### Results for crystals that contain germanium: birefringence and elastic constant C11

The table below holds the birefringence and elastic constant C11 of 7 crystals that contain germanium, obtained from PBEsol calculations performed in the unnamed plane-wave code.

| crystal | structure | birefringence, extraordinary less ordinary index | C11 (GPa) |
|---|---|---|---|
| MgGeO3 | R-3 | -0.0905 | 354.39 |
| SrGa2Ge2O8 | P-3 | -0.0009 | 142.06 |
| Mg2GeSnO6 | R3 | -0.1029 | 321.99 |
| MgGeN2 | R-3m | -0.2036 | 454.14 |
| Si7GeC8 | P3m1 | 0.0618 | 484.08 |
| HfGeO4 | I4_1/amd | 0.1247 | 374.64 |
| Ge3N4 | I-43d | 0.0000 | 261.09 |

The birefringence and the elastic constant C11 show no clear relation in this table. Crystals that contain oxygen, 4 in number, average 298.27 GPa in elastic constant C11, while the rest average 399.77 GPa.